Density and volume per atom of crystals that contain oxygen

Calculations with PET-OMat-S in UPET gave the density and volume per atom of 18 crystals that contain oxygen shown in the table. The mean atomic mass listed for each crystal follows directly from its formula.

<table>
<tr><th>crystal</th><th>structure</th><th>density (g/cm³)</th><th>mean atomic mass (u)</th><th>volume per atom (Å³)</th></tr>
<tr><td>CsNbO3</td><td>P4mm</td><td>4.8</td><td>54.8</td><td>18.89</td></tr>
<tr><td>BaMoP2O8</td><td>C2/m</td><td>3.9</td><td>35.3</td><td>14.92</td></tr>
<tr><td>ZrSiO4</td><td>P6_3mc</td><td>2.1</td><td>30.6</td><td>23.76</td></tr>
<tr><td>SrYCoO4</td><td>I4mm</td><td>5.9</td><td>42.8</td><td>12.14</td></tr>
<tr><td>MoTe2O9</td><td>P-3m1</td><td>4.9</td><td>41.3</td><td>13.89</td></tr>
<tr><td>TaCrO4</td><td>Cmmm</td><td>7.3</td><td>49.5</td><td>11.29</td></tr>
<tr><td>La2VAlO6</td><td>P4/mmm</td><td>6.4</td><td>45.2</td><td>11.76</td></tr>
<tr><td>BaSeO4</td><td>F-43m</td><td>4.0</td><td>46.7</td><td>19.23</td></tr>
<tr><td>LaNbO4</td><td>P-4m2</td><td>6.3</td><td>49.3</td><td>12.91</td></tr>
<tr><td>La2Ti3ZnO10</td><td>I-4m2</td><td>5.3</td><td>40.4</td><td>12.65</td></tr>
<tr><td>TaAlSn2O6</td><td>P4/mmm</td><td>7.3</td><td>54.1</td><td>12.33</td></tr>
<tr><td>Ho2SO2</td><td>P-3m1</td><td>8.0</td><td>78.8</td><td>16.33</td></tr>
<tr><td>TaVMoO8</td><td>Cm</td><td>5.0</td><td>41.4</td><td>13.75</td></tr>
<tr><td>SrCa3O4</td><td>Pm-3m</td><td>3.7</td><td>34.0</td><td>15.13</td></tr>
<tr><td>Mg2TiMnO6</td><td>P4/mmm</td><td>3.8</td><td>24.7</td><td>10.87</td></tr>
<tr><td>CuScO2</td><td>P6_3/mmc</td><td>4.5</td><td>35.1</td><td>13.06</td></tr>
<tr><td>MgNiO2</td><td>R-3m</td><td>5.0</td><td>28.7</td><td>9.49</td></tr>
<tr><td>HfTiGe2O8</td><td>C2/m</td><td>6.4</td><td>41.6</td><td>10.75</td></tr>
</table>

Crystals with a higher mean atomic mass tend to have a higher density. The tendency does not hold for CsNbO3 compared with HfTiGe2O8. Although CsNbO3 has the higher mean atomic mass (54.8 u, against 41.6 u for HfTiGe2O8), its density of 4.8 g/cm³ is lower than the 6.4 g/cm³ of HfTiGe2O8. Volume per atom: 18.89 Å³ for CsNbO3, 10.75 Å³ for HfTiGe2O8. This difference outweighs the heavier atoms of CsNbO3, which is therefore the less dense crystal. The 3 crystals that contain tantalum have a mean density of 6.5 g/cm³. For the others, the mean is 5.0 g/cm³.